**Densities of states near the Fermi level across crystals of three elements**

This entry covers 8 crystals of three elements. Their densities of states near the Fermi level come from PBE+U calculations run in VASP. The crystal structures were relaxed with PBE before these calculations. The mean atomic mass needs no calculation, since the formula alone fixes it.

```
crystal                    mean atomic mass (u)  DOS within 0.2 eV of the Fermi level (states/eV per atom)
MoGeO4 (Cmmm)                                39                                                       0.08
SrNbO3 (cubic perovskite)                    46                                                       0.25
NbMoO5 (I4mm)                                38                                                       0.29
NbSn2O6 (P-3m1)                              47                                                       0.33
SrRuO3 (cubic perovskite)                    47                                                       0.40
AuSbO2 (R-3m)                                88                                                       0.57
IrSO (Cmmm)                                  80                                                       0.58
PrPd2Sb2 (I4/mmm)                           119                                                       1.19
```

The mean atomic mass mostly rises along with the density of states near the Fermi level. NbMoO5 does not fit this tendency. Its density of states near the Fermi level is higher than that of MoGeO4 (0.29 states/eV per atom against 0.08 states/eV per atom), yet its mean atomic mass is lower (38 u against 39 u). Of all the crystals listed, PrPd2Sb2 comes out with the highest density of states near the Fermi level (1.19 states/eV per atom), while MoGeO4 has the lowest (0.08 states/eV per atom).